Comparing crystals that contain selenium by band gaps

For 10 crystals that contain selenium, we calculated the band gaps with MGGAC, using VASP 6.6.1, and gathered the results in the table. The crystal structures were relaxed beforehand with r2SCAN, a different method from the one used for these values. The mean atomic mass is not a calculated result. It follows directly from each crystal's formula.

```
crystal             band gap (eV)  mean atomic mass (u)
Pd3Se2 (R32)                 0.00                 95.44
Hg2Pb2TeSe3 (Fmm2)           0.77                147.51
TlAgSe (Pnma)                1.06                130.41
Ge3Se4O2 (P1)                2.26                 62.86
RhPSe (P2_13)                1.67                 70.95
Ge3Te2Se (I4/mmm)            0.17                 92.01
Zn5Se4S (R3m)                2.65                 67.48
Bi2Se3 (R-3m)                0.00                130.97
Mg4BeSe5 (I-4)               4.25                 50.11
Zn4BeSe5 (I-4)               3.21                 66.54
```

Here band gap and mean atomic mass pull in opposite directions. Where the band gap is larger, the mean atomic mass is usually lower. Compare Hg2Pb2TeSe3 with Pd3Se2. Hg2Pb2TeSe3 has a larger band gap, 0.77 eV against 0.00 eV, and still its mean atomic mass, at 147.51 u, is higher than that of Pd3Se2, at 95.44 u.